**Iridium vacancies: calculated outward shift of the neighbours, maximum shift of a host atom and defect formation energy**

Using PET-OMat-S as implemented in UPET, we computed the outward shift of the neighbours, maximum shift of a host atom and defect formation energy of 9 iridium vacancies. The table below summarizes these values.

```
crystal     crystal structure                                      defect  mean outward shift of neighbours (Å)  max. shift of a host atom (Å)  defect formation energy (eV)
TaCo4Ir                 F-43m                Ir vacancy, cell of 23 atoms                                  0.00                           0.04                           2.9
IrRu                     R-3m                Ir vacancy, cell of 31 atoms                                 -0.01                           0.02                           2.6
FeIr3              Cu3Au type                Ir vacancy, cell of 31 atoms                                 -0.02                           0.03                           1.9
PtIr                     R-3m                Ir vacancy, cell of 31 atoms                                 -0.02                           0.09                           1.1
CuIr                  WC type                Ir vacancy, cell of 35 atoms                                 -0.02                           0.06                           2.0
PtIr7                    Cmmm  Ir vacancy (site 3 of 4), cell of 31 atoms                                 -0.03                           0.06                           1.6
Zn11Ir2                 I-43m                Ir vacancy, cell of 25 atoms                                 -0.04                           0.18                           1.7
Lu2AgIrBi2                R3m                Ir vacancy, cell of 23 atoms                                 -0.04                           0.18                           1.1
Mn2FeIr               Heusler                Ir vacancy, cell of 31 atoms                                 -0.14                           0.14                           2.2
```

In general, the outward shift of the neighbours is smaller where the maximum shift of a host atom is larger, although the trend is not strict. The trend does not hold for the Ir vacancy in PtIr and the Ir vacancy in PtIr7. Although the maximum shift of a host atom of the Ir vacancy in PtIr, 0.09 Å, is larger than that of the Ir vacancy in PtIr7, 0.06 Å, its outward shift of the neighbours is larger, at -0.02 Å against -0.03 Å. The defects studied carry no charge, and their energies are for atoms exchanged with the pure elements.